We report the work function and density of states near the Fermi level of 9 films that contain titanium, calculated at the LDA level with CP2K 2026.2. All structures had been optimised with PBEsol before the present calculations.

```
crystal        crystal structure   film  work function (eV)  DOS within 0.2 eV of the Fermi level (states/eV per atom)
ZrTiSi4(110)                F222  8.5 Å                 4.2                                                       0.62
Ti4CN(100)                 I-4m2  8.3 Å                 3.6                                                       0.58
TiNiSi(001)                 Pnma  3.5 Å                 4.0                                                       1.18
ZrTiSi2(010)              P2_1/m  5.5 Å                 4.1                                                       0.55
TiSiGe(110)                 F222  4.2 Å                 3.9                                                       0.51
TiVSi2(010)                 Cmmm  4.2 Å                 4.2                                                       0.85
Ti2AlMo(110)             Heusler  8.9 Å                 4.6                                                       1.03
TiAlN2(11-20)               P3m1  9.5 Å                 3.4                                                       0.43
TiCo2Sn(110)             Heusler  8.5 Å                 4.5                                                       0.78
```

- Of the crystals considered, TiNiSi(001) has the highest density of states near the Fermi level, at 1.18 states/eV per atom, whereas TiAlN2(11-20) has the lowest, at 0.43 states/eV per atom.
- A larger work function is, for the most part, accompanied by a higher density of states near the Fermi level.
- TiCo2Sn(110) and TiNiSi(001) run counter to this tendency. The work function of TiCo2Sn(110) (4.5 eV) exceeds that of TiNiSi(001) (4.0 eV), whereas the density of states near the Fermi level of TiCo2Sn(110) (0.78 states/eV per atom) is lower than that of TiNiSi(001) (1.18 states/eV per atom).